**Computed density of states near the Fermi level and maximum atomic spin moment for films that contain nickel**

For 11 films that contain nickel, the density of states near the Fermi level and maximum atomic spin moment were computed with revPBE using SIESTA, and the results are given in the table. The geometries come from an earlier relaxation with PBE.

| crystal | crystal structure | film | DOS within 0.2 eV of the Fermi level (states/eV per atom) | max. spin moment of an atom (μB) |
|---|---|---|---|---|
| Ni3Cu(10-10) | – | 9 Å, Cu at the surface | 1.61 | 0.69 |
| Ni3Au(10-10) | – | 9 Å, Au at the surface | 1.59 | 0.70 |
| Ni3Pt(10-10) | – | 9 Å, Pt at the surface | 1.70 | 0.75 |
| HfCo2Ni2As2(001) | – | 8 Å, Co at the surface | 1.05 | 1.39 |
| HfFe2Ni2As2(001) | – | 8 Å, Fe at the surface | 0.94 | 2.69 |
| Fe5Co6Ni9(111) | – | 10 Å, Co at the surface | 0.91 | 2.97 |
| Fe4Ni(001) | I4/mmm | 21.3 Å | 0.94 | 3.04 |
| Fe5Ni9Pt6(111) | – | 10 Å, Pt at the surface | 0.74 | 3.06 |
| Fe2CoNi(110) | P4/mmm | 6.2 Å | 0.82 | 3.07 |
| FeNi3(111) | – | 10 Å, Ni at the surface | 0.81 | 3.08 |
| Fe5Ni9Pd6(111) | – | 10 Å, Pd at the surface | 0.76 | 3.15 |

Values of the density of states near the Fermi level extend from 1.70 states/eV per atom in the case of Ni3Pt(10-10) to 0.74 states/eV per atom in the case of Fe5Ni9Pt6(111). In most cases, a crystal with a higher density of states near the Fermi level than another has the smaller maximum atomic spin moment of the two.

Compared with Fe5Ni9Pt6(111), FeNi3(111) has a higher density of states near the Fermi level (0.81 states/eV per atom versus 0.74 states/eV per atom) but a larger maximum atomic spin moment (3.08 μB versus 3.06 μB), contrary to the general pattern. The 7 crystals that contain iron have a mean density of states near the Fermi level of 0.85 states/eV per atom, compared with 1.49 states/eV per atom for the rest.